# Table of defect formation energy and maximum gap near the Fermi level for point defects in crystals that contain chlorine

The defect formation energy and maximum gap near the Fermi level listed here for 7 point defects in crystals that contain chlorine are calculated values (r2SCAN, GPAW).

```
crystal   crystal structure                               defect  defect formation energy (eV)  max. gap near the Fermi level (eV)
Cs2TeCl6              Fm-3m  Te-on-Cl antisite, cell of 36 atoms                          2.89                                 1.8
Li6VCl8               Fm-3m         Li vacancy, cell of 29 atoms                          2.73                                 2.0
RbNiCl3            P6_3/mmc         Rb vacancy, cell of 29 atoms                          5.10                                 2.0
Cs2BrCl              P4/mmm  Cl-on-Br antisite, cell of 32 atoms                         −0.26                                 5.4
Cu4I3Cl               P-43m         Cu vacancy, cell of 31 atoms                         −0.61                                 1.6
CsKHCl                 P4mm          H vacancy, cell of 31 atoms                          0.82                                 2.2
AgCl              rock salt         Cl vacancy, cell of 31 atoms                          0.94                                 1.8
```

The table shows no clear relation between maximum gap near the Fermi level and defect formation energy. Mean maximum gap near the Fermi level: 3.1 eV for the 3 crystals that contain caesium, 1.9 eV for the remaining ones.